Density, band gap and mean nearest-neighbour distance of crystals of space group P4/nmm that contain oxygen

This table records the density, band gap and mean nearest-neighbour distance obtained for 9 crystals of space group P4/nmm that contain oxygen. All values were calculated with LDA in GPAW.

| crystal | density (g/cm³) | band gap (eV) | mean nearest-neighbour distance (Å) |
|---|---|---|---|
| GeO | 5.647 | 0.7 | 2.0419 |
| BaO | 6.639 | 3.3 | 2.5544 |
| WO3 | 7.157 | 0.5 | 1.8043 |
| BiClO | 8.154 | 2.5 | 2.5328 |
| BiIO | 8.366 | 1.5 | 2.6497 |
| BiBrO | 8.537 | 2.0 | 2.5772 |
| CuBiSeO | 9.328 | 0.3 | 2.3784 |
| PbO | 9.842 | 1.0 | 2.2905 |
| HfSiO | 9.889 | 0.0 | 2.1961 |

Crystals with a larger mean nearest-neighbour distance mostly had a larger band gap as well. BiIO and BaO did not follow this tendency. BiIO had the larger mean nearest-neighbour distance of the two (2.6497 Å against 2.5544 Å), but its band gap of 1.5 eV was smaller than the 3.3 eV of BaO. Another exception was found for CuBiSeO and GeO. The mean nearest-neighbour distance of CuBiSeO, 2.3784 Å, was larger than that of GeO, 2.0419 Å, but the band gap of CuBiSeO, 0.3 eV, was smaller than that of GeO, 0.7 eV. Of all entries, the band gap of BaO was largest (3.3 eV), and that of HfSiO was smallest (0.0 eV).